## Density and volume per atom of crystals that contain chromium

For 17 crystals that contain chromium, the table gives density and volume per atom as calculated with PBE in VASP 6.6.1. Unlike the other columns, the mean atomic mass comes from the formula, not from the calculations. PBE usually gives volumes slightly larger than measured, and so densities slightly too low.

| crystal | structure | density (g/cm³) | mean atomic mass (u) | volume per atom (Å³) |
|---|---|---|---|---|
| CrAl3N4 | P-43m | 3.6 | 23.62 | 10.9 |
| CrB2 | P6/mmm | 5.4 | 24.54 | 7.5 |
| CrAl2N3 | P3m1 | 3.8 | 24.66 | 10.7 |
| CrC2 | P6_3/mmc | 5.8 | 25.34 | 7.2 |
| Cr3B4 | P6/mmm | 3.1 | 28.46 | 15.3 |
| Cr2O3 | R-3c | 5.1 | 30.40 | 10.0 |
| CrF | P4/mmm | 4.3 | 35.50 | 13.6 |
| CrSiS | P3m1 | 4.7 | 37.38 | 13.3 |
| CrRuB2N | P4/mmm | 5.8 | 37.74 | 10.8 |
| LiCr3 | Cu3Au type | 5.9 | 40.73 | 11.4 |
| CrInF3 | cubic perovskite | 4.9 | 44.76 | 15.2 |
| CrIn2N2 | Pmm2 | 5.8 | 61.93 | 17.8 |
| Cr3Cd | Cu3Au type | 8.2 | 67.10 | 13.6 |
| CrTe | rock salt | 6.4 | 89.80 | 23.4 |
| ZrCrSb3 | cubic perovskite | 5.0 | 101.70 | 33.8 |
| Ta3Cr | Cu3Au type | 13.9 | 148.71 | 17.7 |
| CrW3 | Cu3Au type | 16.2 | 150.88 | 15.5 |

Crystals with a higher mean atomic mass mostly have a larger volume per atom as well, though not without exceptions. LiCr3 runs against this: its mean atomic mass is higher than that of Cr3B4 (40.73 u against 28.46 u), yet its volume per atom, 11.4 Å³, is smaller than the 15.3 Å³ of Cr3B4.